Crystals of space group Cm that contain phosphorus: band gaps

Values of band gaps for 13 crystals of space group Cm that contain phosphorus. They were calculated in SIESTA 5.4.2 with WC. The crystal structures come from an earlier relaxation with PBE. Mean atomic mass does not depend on the calculations. The formula fixes it.

```
crystal	band gap (eV)	mean atomic mass (u)
Nb2AsP	0.000	72.9
TaNbP4	0.000	66.3
Ta2AsP	0.000	116.9
TaNbAsP	0.000	94.9
In6AsP5	0.196	76.6
Al6AsP5	0.525	32.6
Ga6AsP5	0.659	54.0
Al2Ga2InAs4P	0.746	63.9
Al2Ga2AsP3	1.214	45.2
Al2Ga2InAs2P3	1.265	55.1
Al2Ga2InP5	1.455	46.3
Al2Ga2InAsP4	1.464	50.7
AlGaInP3	1.476	50.7
```

The band gap mostly runs against the mean atomic mass. A higher mean atomic mass tends to mean a smaller band gap. Compare Al2Ga2InAs2P3 with Al6AsP5. Al2Ga2InAs2P3 has the higher mean atomic mass (55.1 u against 32.6 u), but its band gap is larger (1.265 eV against 0.525 eV). Down one group: Al6AsP5 0.525 eV, Ga6AsP5 0.659 eV, In6AsP5 0.196 eV. The band gap does not change in one direction. Mean band gap: 1.183 eV for the 7 crystals that contain gallium, 0.120 eV for the rest.